Below are minimum direct gap and effective electron mass for 12 crystals that contain titanium. The values come from PBEsol calculations run in SIESTA. All crystals were relaxed with r2SCAN first. The formula alone gives the mean atomic mass. It is not an output of the calculations.

| crystal | mean atomic mass (u) | minimum direct gap (eV) | electron mass (mₑ) |
|---|---|---|---|
| Ba2TiPbO6 (P4/mmm) | 63 | 1.1 | 0.28 |
| TiO2 (I4_1/amd) | 27 | 2.4 | 0.55 |
| BaSrTi2O6 (Pmm2) | 42 | 2.1 | 0.62 |
| Sr3Hf2TiO9 (P4/mmm) | 54 | 2.1 | 0.66 |
| Ti2Si3C5 (R3m) | 24 | 1.0 | 0.71 |
| Ba3HfTi2O9 (Pmm2) | 55 | 2.5 | 0.73 |
| ZrHf2TiO8 (C222) | 52 | 2.9 | 0.83 |
| BaTiAl2O6 (P4/mmm) | 34 | 0.9 | 0.89 |
| LaTiNO2 (I2_12_12_1) | 47 | 1.3 | 1.20 |
| ZrTiO4 (P2/c) | 34 | 3.3 | 1.83 |
| TiO2 (C2/m) | 27 | 2.9 | 1.99 |
| Ti4NiPt3Ge4 (R3m) | 94 | 1.2 | 2.09 |

No clear link between effective electron mass and minimum direct gap appears here. 2.09 mₑ for Ti4NiPt3Ge4 is the largest effective electron mass listed. The smallest is 0.28 mₑ, for Ba2TiPbO6.